**Crystals that contain oxygen: band gap and net spin moment per atom**

Here are 7 crystals that contain oxygen, with their band gap and net spin moment per atom as calculated with r2SCAN using GPAW. The column for mean atomic mass is the exception here: it is read off the formula, not computed.

```
crystal    structure  band gap (eV)  net moment per atom (μB)  mean atomic mass (u)
CsVMo2O8       P-3m1          0.000                      0.17                  42.0
SrMnO2        P4/mmm          0.000                      0.00                  43.6
Cu3Sn4O12       Im-3          0.000                      0.05                  45.1
VO2         I4_1/amd          0.000                      0.33                  27.6
Fe2CoO4       spinel          0.000                      0.98                  33.5
Co2GeO4       spinel          0.000                      0.86                  36.4
Fe2Se3O9      P6_3/m          1.334                      0.71                  35.2
```

By and large, the higher the mean atomic mass, the smaller the net spin moment per atom. Co2GeO4 and VO2 go against this tendency. Co2GeO4 has the higher mean atomic mass (36.4 u against 27.6 u), yet its net spin moment per atom is larger than that of VO2: 0.86 μB compared with 0.33 μB. Looking at net spin moment per atom alone, Fe2CoO4 leads with 0.98 μB, and SrMnO2 trails with 0.00 μB.